The calculations used PET-OMat-S as implemented in UPET 0.3.1. They were carried out for 12 crystals that contain beryllium. The table gives the resulting elastic constant C13 and Poisson's ratio. The results do not establish that all of these crystals can be made. Several may exist only on paper.

```
crystal,structure,C13 (GPa),Poisson's ratio
BeCd3O4,I-42m,100.54,0.3707
Mg2BeCd2Te5,R3m,25.21,0.3345
BeCd4Te4Se,R3m,26.34,0.3294
BeCdSeS,P3m1,37.20,0.3036
ZnBe6Ni,R-3m,41.13,0.3035
K4BeAsP,R3m,6.59,0.2885
ZnBe3SeS3,R3m,37.08,0.2343
LiBeAs,P4/nmm,24.65,0.2212
BeSiAs2,I-42d,49.66,0.2090
LiBeP,P4/nmm,20.77,0.1924
ZrBe12,I4/mmm,42.21,0.1120
HfBe12,I4/mmm,40.73,0.1047
```

The highest elastic constant C13 in the table belongs to BeCd3O4, with 100.54 GPa. The lowest belongs to K4BeAsP, with 6.59 GPa. No clear tendency links the Poisson's ratio to the elastic constant C13 here.